### Comparing crystals of space group Cmmm by electron mean free path at 300 K, product of resistivity and mean free path, electron–phonon coupling constant and phonon-limited resistivity at 300 K

The table brings together 9 crystals of space group Cmmm and their electron mean free path at 300 K, product of resistivity and mean free path, electron–phonon coupling constant and phonon-limited resistivity at 300 K, every figure the result of a calculation with r2SCAN, run in the unnamed plane-wave code.

```
crystal,electron mean free path at 300 K (nm),resistivity × mean free path (×10⁻¹⁶ Ω m²),electron–phonon coupling λ,resistivity from phonons at 300 K (μΩ cm)
NiCu3,31,8.0,0.095,2.88
Al3NiRu2,31,15.1,0.116,4.92
TaNbMo4,22,9.1,0.203,4.40
AgAu3,30,9.1,0.205,3.08
CuPt3,11,6.0,0.288,6.13
In3Ni2Au,11,12.3,0.298,12.46
Nb3Pd,5,8.0,0.614,19.27
TaCo2Mo,5,6.3,0.636,16.36
Ta5V,2,5.1,1.138,24.15
```

On the whole, crystals with a longer electron mean free path at 300 K also have a larger product of resistivity and mean free path, though the rule is not strict. One pair that breaks the pattern is NiCu3 and In3Ni2Au. Although NiCu3 has a longer electron mean free path at 300 K (31 nm, compared with 11 nm for In3Ni2Au), its product of resistivity and mean free path is smaller (8.0 ×10⁻¹⁶ Ω m², compared with 12.3 ×10⁻¹⁶ Ω m²). The same thing happens with CuPt3 and Nb3Pd, whose electron mean free paths at 300 K are 11 nm and 5 nm respectively. Despite the longer electron mean free path at 300 K, CuPt3 ends up with a product of resistivity and mean free path of 6.0 ×10⁻¹⁶ Ω m², which is smaller than the 8.0 ×10⁻¹⁶ Ω m² of Nb3Pd.